For 8 crystals of space group C2/m, the following table gives the mean nearest-neighbour distance and band gap as calculated with BEEF-vdW in VASP 6.6.1. The mean atomic mass is not a result of the calculations. It follows directly from the formula.

| crystal | mean atomic mass (u) | mean nearest-neighbour distance (Å) | band gap (eV) |
|---|---|---|---|
| Mg2ZnC3N6 | 20 | 1.479 | 3.0 |
| Y2Si2O7 | 31 | 1.755 | 5.0 |
| VP2 | 38 | 2.374 | 0.0 |
| Al4CoCu | 38 | 2.584 | 0.0 |
| Y2Si2S7 | 42 | 2.233 | 1.5 |
| Zn6Se5S | 68 | 2.631 | 0.0 |
| Y2Si2Se7 | 72 | 2.391 | 0.5 |
| Ni2Pt2W | 138 | 2.624 | 0.0 |

As a rule of thumb, the mean nearest-neighbour distance tends to be smaller where the band gap is larger. There are exceptions. Not every crystal fits, though. Y2Si2O7 has a larger band gap than Mg2ZnC3N6 (5.0 eV against 3.0 eV), yet a larger mean nearest-neighbour distance (1.755 Å against 1.479 Å). The 3 crystals that contain silicon have a mean band gap of 2.3 eV. The others average 0.6 eV.